The values in the table were not taken from experiment but calculated with PBE in VASP: they gave the maximum gap near the Fermi level, defect formation energy and maximum shift of a host atom of 13 point defects in crystals that contain tantalum.

```
crystal     crystal structure                                                    defect  max. gap near the Fermi level (eV)  defect formation energy (eV)  max. shift of a host atom (Å)
TiTaGaO6               P4_2nm                 O vacancy (site 2 of 3), cell of 35 atoms                                0.99                          4.70                           0.76
TaInSi2O8               I-4m2                 O vacancy (2-fold site), cell of 35 atoms                                1.98                          5.47                           0.19
Sr2TaAlO6               Fm-3m                       Sr-on-Ta antisite, cell of 40 atoms                                3.56                         10.85                           0.50
LiTaNbAgO6                 C2                         Nb interstitial, cell of 31 atoms                                1.17                          1.87                           0.55
LuTaSi2O8                 I-4                Si vacancy (site 1 of 2), cell of 23 atoms                                3.01                         12.37                           0.17
KLiTa2O6                 Pmm2                O vacancy (next to 2 Ta), cell of 29 atoms                                1.93                          6.32                           0.10
TaAgO3                   R-3c                       Ag-on-Ta antisite, cell of 30 atoms                                1.57                         11.38                           0.76
Ta3VO10                  Amm2                 O vacancy (site 5 of 6), cell of 27 atoms                                1.99                          4.52                           0.54
ScTaO4                   Cmmm       O vacancy (next to 2 Sc and 1 Ta), cell of 23 atoms                                2.55                          6.48                           0.17
TaInO4                   P2/c                              Ta vacancy, cell of 23 atoms                                2.95                         17.59                           0.35
Y2TaNbO8                   P2                 O vacancy (site 4 of 4), cell of 23 atoms                                2.73                          6.29                           0.23
K2TaNbO6                Fm-3m                               K vacancy, cell of 29 atoms                                1.76                          4.14                           0.05
YScTa2O8                   P2  O vacancy (next to 1 Sc, 1 Ta and 1 Y), cell of 23 atoms                                2.88                          6.73                           0.11
```

Of all entries, the Sr-on-Ta antisite in Sr2TaAlO6 had the largest maximum gap near the Fermi level (3.56 eV) and the O vacancy in TiTaGaO6 the smallest maximum gap near the Fermi level (0.99 eV). As a rule, though not without exceptions, the crystals with the larger maximum gap near the Fermi level were also those with the higher defect formation energy. For the O vacancy in Y2TaNbO8 compared with the Ag-on-Ta antisite in TaAgO3, the tendency was reversed. The maximum gap near the Fermi level was 2.73 eV against 1.57 eV, while the defect formation energy was 6.29 eV against 11.38 eV, so the O vacancy in Y2TaNbO8 had the larger maximum gap near the Fermi level and still the lower defect formation energy.